This table lists elastic constant C33, elastic constant C44 and c-axis thermal expansion coefficient at 300 K for 13 crystals that contain aluminium, all calculated with PBEsol in VASP.

```
crystal	structure	C33 (GPa)	C44 (GPa)	c-axis thermal expansion coefficient at 300 K (×10⁻⁶/K)
AlSb	wurtzite	110.0	22.56	4
Al5Mo	P6_322	284.5	108.25	9
Al3Ag	I4/mmm	165.9	16.12	19
TaAl3	I4/mmm	290.6	109.87	10
Sc3AlN4	I4/mmm	431.1	179.83	5
Al2Cu	I4/mcm	194.7	28.70	20
Al4Sb3As	P3m1	117.5	23.64	3
TiAl	I4_1/amd	234.1	69.47	9
SrAl2Si2	P-3m1	103.4	35.13	15
Al2GaSb2P	P3m1	120.2	29.47	4
AlH3	R-3c	124.2	57.82	4
GaAlN2	R3m	414.3	95.11	4
ScAlIn2N4	R-3m	407.8	100.96	9
```

Al2Cu has the largest c-axis thermal expansion coefficient at 300 K here, 20 ×10⁻⁶/K. At the other end is Al4Sb3As, with 3 ×10⁻⁶/K. As far as this table goes, elastic constant C33 and c-axis thermal expansion coefficient at 300 K look unrelated.